# Comparing distance to the site's neighbours, change in volume per atom and maximum atomic spin moment across point defects in crystals that contain potassium

Here we have calculated the distance to the site's neighbours, change in volume per atom and maximum atomic spin moment for 12 point defects in crystals that contain potassium, using PBE as the method and VASP as the program, and collected the results in a table.

```
crystal,crystal structure,defect,mean distance to neighbours (Å),change in volume (%),max. spin moment of an atom (μB)
KAuF4,I4/mcm,"Se-doped, cell of 24 atoms",2.36,6.4,0.498
K8LiAlP4,C2/m,25% Ge,2.55,4.5,0.310
K2S,antifluorite,"As-doped, cell of 24 atoms",3.36,2.6,0.325
KMnP,P4/nmm,"12.5% Rb, −1.5% biaxial strain in the (001) plane",3.38,1.2,1.726
KNbF6,P4_2/mcm,"Sn-doped, cell of 32 atoms",2.00,1.2,0.144
KNaTiF6,F-43m,"Ba-doped, cell of 36 atoms",2.89,0.6,0.234
Rb2KCrF6,Fm-3m,"Co-doped, cell of 40 atoms",1.98,0.2,2.758
K2Te,Immm,"Sb-doped, +1% biaxial strain in the (110) plane, cell of 24 atoms",3.62,0.1,0.271
K2PdCl6,Fm-3m,4.17% S,2.29,-0.2,0.514
KVCu2Se4,Ama2,12.5% Co,2.35,-0.3,1.629
K2Sn2O3,R-3m,"Bi-doped, cell of 28 atoms",2.15,-0.6,0.171
CsKScAgCl6,F-43m,"Mg-doped, cell of 40 atoms",2.57,-1.6,0.248
```

Knowing the maximum atomic spin moment of a crystal in this table does not tell us much about its change in volume per atom, since the two show no clear relation here. If we sort the table by maximum atomic spin moment, Co-doped Rb2KCrF6 comes out on top with 2.758 μB, and Sn-doped KNbF6 sits at the bottom with 0.144 μB.